Table of band gaps for crystals of space group P-6m2 that contain oxygen

This table reports calculated band gaps for 10 crystals of space group P-6m2 that contain oxygen. The calculations were made with PBEsol in SIESTA 5.4.2. The crystal structures were relaxed beforehand with a different method, LDA. The mean atomic mass follows directly from the formula and does not depend on the calculations.

\begin{tabular}{lrr}
\hline
crystal & band gap (eV) & mean atomic mass (u) \\
\hline
TiCrIn2O6 & 0.000 & 42.5 \\
TiMnIn2O6 & 0.000 & 42.8 \\
TiIn2FeO6 & 0.000 & 42.9 \\
TiIn2NiO6 & 0.000 & 43.2 \\
TiIn2CoO6 & 0.000 & 43.2 \\
Lu2AlGaO6 & 2.818 & 54.3 \\
Lu2ScGaO6 & 2.857 & 56.1 \\
Lu2YGaO6 & 3.021 & 60.5 \\
Lu2GaInO6 & 2.075 & 63.0 \\
Lu2GaBiO6 & 1.410 & 72.5 \\
\hline
\end{tabular}

A higher mean atomic mass usually goes together with a larger band gap in this table. Compared with Lu2ScGaO6, Lu2GaBiO6 has a higher mean atomic mass, 72.5 u against 56.1 u. Its band gap, however, is smaller: 1.410 eV for Lu2GaBiO6 and 2.857 eV for Lu2ScGaO6. Averaged over the 5 crystals that contain titanium, the band gap is 0.000 eV. For the rest of the table, the mean is 2.436 eV.

Measured band gaps are usually larger than those calculated with PBEsol.